## Band gap and lattice parameter b for a set of crystals of space group C2/c that contain germanium

For 8 crystals of space group C2/c that contain germanium, the table gives the band gap and lattice parameter b as obtained from PBEsol calculations carried out with the unnamed code.

```
crystal    band gap (eV)   b (Å)
KAgGeO3            0.871  11.248
Ge3TeSe2           0.000  12.081
Ga2GeO5            2.587   9.914
SrCoGe2O6          0.168   9.147
CoNiRuGe6          0.000  12.131
Sc2GeO5            4.227  10.451
Ge2SnO6            2.249   9.038
TiSiGe             0.000   8.362
```

Knowing the band gap of a crystal in this table tells us little about its lattice parameter b. Of the crystals listed, CoNiRuGe6 has the largest lattice parameter b, 12.131 Å, and TiSiGe the smallest, 8.362 Å.

We should keep in mind that such calculations do not show whether every one of these crystals can be made. Some are known only on paper.